# Values of minimum direct gap and effective electron mass in crystals that contain indium

Calculated minimum direct gap and effective electron mass (method r2SCAN, code VASP) are tabulated for 14 crystals that contain indium. The mean atomic mass follows directly from the composition and is not a calculated quantity.

| crystal | minimum direct gap (eV) | electron mass (mₑ) | mean atomic mass (u) |
|---|---|---|---|
| Al2In2BiAs3 (Pm) | 0.314 | 0.04 | 90 |
| AlIn6As6P (Cm) | 0.461 | 0.04 | 85 |
| ScIn5N6 (P-4m2) | 0.488 | 0.09 | 59 |
| GaInCu2O4 (Imm2) | 0.945 | 0.47 | 47 |
| GaIn3P4 (Amm2) | 0.970 | 0.09 | 67 |
| YAl2In2N5 (I-4m2) | 1.389 | 0.20 | 44 |
| ScInAu2S4 (P222_1) | 1.619 | 1.07 | 85 |
| ScGa2In3N6 (C2/m) | 1.962 | 0.16 | 51 |
| MgIn4CdS8 (F-43m) | 2.150 | 0.17 | 61 |
| ZnInSiN3 (Cc) | 2.330 | 0.25 | 42 |
| AlIn3O6 (R-3) | 2.371 | 0.23 | 47 |
| ScInO3 (R32) | 3.737 | 0.37 | 42 |
| LuScAlInO6 (R3) | 4.313 | 0.44 | 46 |
| LuTa2InO8 (P2) | 4.328 | 1.91 | 65 |

Across the table, minimum direct gap and effective electron mass largely rise together. Compare MgIn4CdS8 and GaInCu2O4: minimum direct gap 2.150 eV and 0.945 eV, effective electron mass 0.17 mₑ and 0.47 mₑ. Despite the larger minimum direct gap, MgIn4CdS8 has the smaller effective electron mass.